# Memo on distance to the site's neighbours and change in volume per atom of cadmium-doped crystals

For 13 cadmium-doped crystals I calculated the distance to the site's neighbours and change in volume per atom with r2SCAN in VASP 6.6.1. The results are in the table that follows.

```
crystal   crystal structure                      defect  mean distance to neighbours (Å)  change in volume (%)
GaInSbAs                R3m  Cd-doped, cell of 28 atoms                             2.70                 -0.87
Mo                      bcc  Cd-doped, cell of 32 atoms                             2.82                  0.61
SiC                  P6_3mc  Cd-doped, cell of 32 atoms                             2.17                  3.11
AlBN2                Pmc2_1  Cd-doped, cell of 32 atoms                             2.11                  2.85
GaInAs2                  Cm  Cd-doped, cell of 24 atoms                             2.61                 -0.45
AlN                wurtzite  Cd-doped, cell of 36 atoms                             2.17                  2.78
Cu2Ag                 P-3m1  Cd-doped, cell of 27 atoms                             2.74                  0.72
MgIn7                 Fm-3m  Cd-doped, cell of 32 atoms                             3.32                  0.40
InAlN2                 P3m1  Cd-doped, cell of 32 atoms                             2.19                 -0.20
Au5Sn                   R32  Cd-doped, cell of 24 atoms                             2.94                 -0.54
GaAlP2                  R3m  Cd-doped, cell of 32 atoms                             2.52                  1.25
AlCuO2             P6_3/mmc  Cd-doped, cell of 32 atoms                             2.12                  2.41
AlNi                   R-3m  Cd-doped, cell of 32 atoms                             2.67                  1.67
```

Crystals with a larger distance to the site's neighbours tend to have a smaller change in volume per atom, though not in every case. One exception is Cd-doped MgIn7: its distance to the site's neighbours is larger than that of Cd-doped GaInSbAs (3.32 Å against 2.70 Å), yet its change in volume per atom is larger (0.40 % against -0.87 %).